### Results for films with (110) faces that contain sulfur: surface energy, ionisation energy, mean nearest-neighbour distance and band gap

The following table holds the surface energy, ionisation energy, mean nearest-neighbour distance and band gap of 10 films with (110) faces that contain sulfur. All values come from calculations with PBE in Quantum ESPRESSO.

```
crystal        crystal structure    film  surface energy (J/m²)  ionisation energy (eV)  mean nearest-neighbour distance (Å)  band gap (eV)
BeS(110)             zinc blende  12.1 Å                    0.6                   6.488                                2.074           2.72
SiS2(110)                  I-42d  10.0 Å                    0.6                   6.753                                2.095           2.45
CuInS2(110)                I-42d   7.9 Å                    0.4                   5.091                                2.316           0.65
Pb6SeS5(110)                P2/m  11.1 Å                    0.4                   4.873                                2.785           0.87
Ba3ZnP2S(110)             P4/mmm  13.2 Å                    0.3                   3.350                                2.725           0.48
SnS2(110)                  Fd-3m   5.3 Å                    0.3                   5.936                                2.499           1.15
SnPb2S3(110)              I4/mmm   8.9 Å                    0.2                   4.258                                2.866           0.74
SnS(110)                    Pnma   3.8 Å                    0.2                   5.253                                2.592           1.04
CaSO4(110)                 F-43m   6.0 Å                    0.2                   7.404                                1.608           5.10
AgPS3(110)                  C2/m  11.3 Å                    0.0                   5.761                                2.142           1.48
```

Sorting by ionisation energy, we find that the band gap mostly rises along with it. A comparison of SiS2(110) and BeS(110) runs against this tendency. SiS2(110) has the higher ionisation energy of the two (6.753 eV against 6.488 eV), while its band gap (2.45 eV) is smaller than that of BeS(110) (2.72 eV). CaSO4(110) gives the largest band gap, 5.10 eV. At the other end, Ba3ZnP2S(110) gives 0.48 eV.